Crystals of space group I4/mmm that contain sulfur: density and mean nearest-neighbour distance

The density and mean nearest-neighbour distance below were calculated for 8 crystals of space group I4/mmm that contain sulfur with WC, using SIESTA. Mean atomic mass is fixed by the formula and is not a result of the calculations.

```
crystal  density (g/cm³)  mean nearest-neighbour distance (Å)  mean atomic mass (u)
V2S5                2.18                               2.1870                 37.45
Nb2S5               2.41                               2.3238                 49.44
SrS2                3.32                               2.4653                 50.58
ZnGe4S5             4.52                               2.5567                 51.62
Ba2ZrS4             4.30                               2.6613                 70.59
Ta2S5               3.70                               2.3132                 74.60
Sn4PbS5             5.69                               2.8725                 84.23
Bi2SO2              8.96                               2.5038                 96.40
```

Of all entries, Sn4PbS5 has the largest mean nearest-neighbour distance (2.8725 Å) and V2S5 the smallest mean nearest-neighbour distance (2.1870 Å). Where the mean nearest-neighbour distance is larger, the density is usually higher too.

Not all crystals follow this. Ba2ZrS4 has a larger mean nearest-neighbour distance than Bi2SO2 (2.6613 Å against 2.5038 Å) but a lower density (4.30 g/cm³ against 8.96 g/cm³). Down the group, the mean nearest-neighbour distance goes up at some steps and down at others: V2S5 2.1870 Å, Nb2S5 2.3238 Å, Ta2S5 2.3132 Å.